**Energy above the bulk, density of states near the Fermi level and work function of sheets that contain hafnium**

The table lists the energy above the bulk, density of states near the Fermi level and work function of 14 sheets that contain hafnium. All values were calculated with PBE+D3(BJ) in GPAW.

```json
[
  {"crystal": "HfTaTe2S2", "form": "2 layers", "energy above the bulk (J/m²)": 0.57, "DOS within 0.2 eV of the Fermi level (states/eV per atom)": 0.506, "work function (eV)": 4.655},
  {"crystal": "HfTe2", "form": "5 layers", "energy above the bulk (J/m²)": 0.56, "DOS within 0.2 eV of the Fermi level (states/eV per atom)": 0.288, "work function (eV)": 4.744},
  {"crystal": "ZrHfVTe6", "form": "single layer", "energy above the bulk (J/m²)": 0.56, "DOS within 0.2 eV of the Fermi level (states/eV per atom)": 0.551, "work function (eV)": 4.872},
  {"crystal": "Hf3Te2Se3S", "form": "single layer", "energy above the bulk (J/m²)": 0.43, "DOS within 0.2 eV of the Fermi level (states/eV per atom)": 0.161, "work function (eV)": 4.897},
  {"crystal": "HfTaSe2S2", "form": "single layer", "energy above the bulk (J/m²)": 0.51, "DOS within 0.2 eV of the Fermi level (states/eV per atom)": 0.361, "work function (eV)": 4.941},
  {"crystal": "ZrHfTe2Se2", "form": "4 layers", "energy above the bulk (J/m²)": 0.50, "DOS within 0.2 eV of the Fermi level (states/eV per atom)": 0.195, "work function (eV)": 4.946},
  {"crystal": "Hf3TaSe7S", "form": "single layer", "energy above the bulk (J/m²)": 0.47, "DOS within 0.2 eV of the Fermi level (states/eV per atom)": 0.328, "work function (eV)": 4.972},
  {"crystal": "Hf3TaSe8", "form": "2 layers", "energy above the bulk (J/m²)": 0.50, "DOS within 0.2 eV of the Fermi level (states/eV per atom)": 0.291, "work function (eV)": 5.008},
  {"crystal": "Hf2TaSe4S2", "form": "2 layers", "energy above the bulk (J/m²)": 0.49, "DOS within 0.2 eV of the Fermi level (states/eV per atom)": 0.309, "work function (eV)": 5.038},
  {"crystal": "Zr2HfSnTe8", "form": "2 layers", "energy above the bulk (J/m²)": 0.51, "DOS within 0.2 eV of the Fermi level (states/eV per atom)": 0.327, "work function (eV)": 5.082},
  {"crystal": "ZrHfTaS6", "form": "2 layers", "energy above the bulk (J/m²)": 0.48, "DOS within 0.2 eV of the Fermi level (states/eV per atom)": 0.312, "work function (eV)": 5.269},
  {"crystal": "Hf3SnSe8", "form": "2 layers", "energy above the bulk (J/m²)": 0.41, "DOS within 0.2 eV of the Fermi level (states/eV per atom)": 0.130, "work function (eV)": 5.722},
  {"crystal": "HfTaSn2S8", "form": "2 layers", "energy above the bulk (J/m²)": 0.37, "DOS within 0.2 eV of the Fermi level (states/eV per atom)": 0.151, "work function (eV)": 5.742},
  {"crystal": "HfSnSe4", "form": "3 layers", "energy above the bulk (J/m²)": 0.40, "DOS within 0.2 eV of the Fermi level (states/eV per atom)": 0.227, "work function (eV)": 5.834}
]
```

Ordering the crystals by rising work function puts them roughly in order of falling energy above the bulk. Zr2HfSnTe8 and Hf3Te2Se3S are an exception. Zr2HfSnTe8 has a larger work function than Hf3Te2Se3S (5.082 eV and 4.897 eV), but a higher energy above the bulk (0.51 J/m² and 0.43 J/m²).